## Calculated gap between filled and empty levels and outward shift of the neighbours for point defects in crystals that contain silicon

The table below lists gap between filled and empty levels and outward shift of the neighbours for 13 point defects in crystals that contain silicon, calculated with PBEsol in the unnamed code.

\begin{tabular}{lrrrr}
\hline
crystal & crystal structure & defect & gap between filled and empty levels (eV) & mean outward shift of neighbours (Å) \\
\hline
TiSiC2 & R3m & Si-on-C antisite (next to 1 Si and 3 Ti), −1\% biaxial strain in the (0001) plane, cell of 64 atoms & 0.773 & 0.36 \\
CaCdSi2O6 & C2/c & Cd-on-Ca antisite, cell of 40 atoms & 3.159 & -0.03 \\
SiS & – & S vacancy, sheet, cell of 47 atoms & 0.246 & -0.19 \\
SiGe5N8 & Pm & Ge vacancy (site 5 of 5), cell of 27 atoms & 0.000 & 0.00 \\
SiSn & Imm2 & Sn vacancy (site 3 of 3), cell of 29 atoms & 0.000 & -0.50 \\
Ru4Si3Ge & R3 & Ge-on-Si antisite, cell of 32 atoms & 0.199 & 0.02 \\
Sr3TaGa3Si2O14 & P321 & O vacancy (next to 1 Ga and 1 Ta), cell of 45 atoms & 2.547 & -0.13 \\
SiSnSe2S2 & C2 & S vacancy, +3\% biaxial strain in the (001) plane, cell of 29 atoms & 1.508 & -0.21 \\
Si2Ge & C2/m & Si vacancy (site 3 of 4), cell of 71 atoms & 0.000 & -0.54 \\
WSi2 & P6\_222 & W vacancy, cell of 26 atoms & 0.000 & -0.06 \\
Si6GeSnO16 & C2 & O vacancy (site 2 of 8), cell of 23 atoms & 3.586 & -0.35 \\
SiGe4 & I-4m2 & Ge vacancy (site 1 of 5), cell of 49 atoms & 0.000 & -0.46 \\
Si2Te & – & Si-on-Te antisite, sheet, cell of 24 atoms & 0.000 & -0.14 \\
\hline
\end{tabular}

Among these crystals the outward shift of the neighbours is largest for the Si-on-C antisite in TiSiC2 (0.36 Å) and smallest for the Si vacancy in Si2Ge (-0.54 Å). In this table the gap between filled and empty levels and the outward shift of the neighbours show no clear relation. For the 3 entries that contain tin, the mean outward shift of the neighbours comes to -0.35 Å. The rest of the table averages -0.12 Å.